### Data set of crystals of space group Fm-3m with band gaps

With PBEsol in FLEUR MaX-R8.1, the band gaps were calculated for 11 crystals of space group Fm-3m. The table collects the results. All structures were first relaxed with r2SCAN, and these relaxed structures were used here. No calculation is needed for the mean atomic mass, which follows from the formula alone.

| crystal | band gap (eV) | mean atomic mass (u) |
|---|---|---|
| Cs2GeH6 | 1.37 | 38 |
| Rb2KAsF6 | 4.49 | 40 |
| Sr2ZrTiO6 | 2.41 | 41 |
| NaLaSn2O6 | 1.60 | 50 |
| ScTaSn2O6 | 1.78 | 56 |
| MnNi6Sn | 0.00 | 66 |
| Sr6BiPN2 | 0.39 | 79 |
| Sr6BiAsN2 | 0.36 | 84 |
| TiMo3 | 0.00 | 84 |
| Sr6BiSbN2 | 0.25 | 88 |
| In3Au | 0.00 | 135 |

Crystals with a higher mean atomic mass mostly have a smaller band gap, though not every pair follows this. Not every pair follows this. Sr6BiAsN2 has a higher mean atomic mass than MnNi6Sn, 84 u against 66 u, yet its band gap is larger: 0.36 eV against 0.00 eV. In the series Sr6BiPN2 0.39 eV, Sr6BiAsN2 0.36 eV, Sr6BiSbN2 0.25 eV, only one element changes, moving down its group, and the band gap falls step by step.